For 12 crystals of four elements we calculated the Poisson's ratio and Debye temperature with PET-OMat-S, running UPET 0.3.1, and the results are summarised below.

```
crystal      structure  Poisson's ratio  elastic Debye temperature (K)
LaGdPt2Bi2       P-4m2            0.308                            198
MgCdPCl           Pmm2            0.303                            229
TiCoRuW           P4mm            0.328                            368
Mn6Ni2CN        P4/mmm            0.292                            376
TaNbCo12Mo2      P-6m2            0.284                            486
La2AlFeO6         C2/m            0.195                            522
HfNb2VN4          P2/m            0.305                            548
HfTi2NbN4         P2/m            0.280                            611
Ta2Nb3CN4         Amm2            0.236                            645
HfTi2CN2         P-3m1            0.227                            673
Ti4WCN4           P3m1            0.262                            695
Sc2AlGaN4          P-1            0.232                            783
```

In most cases a crystal with a higher Debye temperature has a lower Poisson's ratio. The tendency does not hold for Ti4WCN4 against La2AlFeO6: the Debye temperature is higher for Ti4WCN4 (695 K against 522 K), whereas its Poisson's ratio is higher (0.262 against 0.195).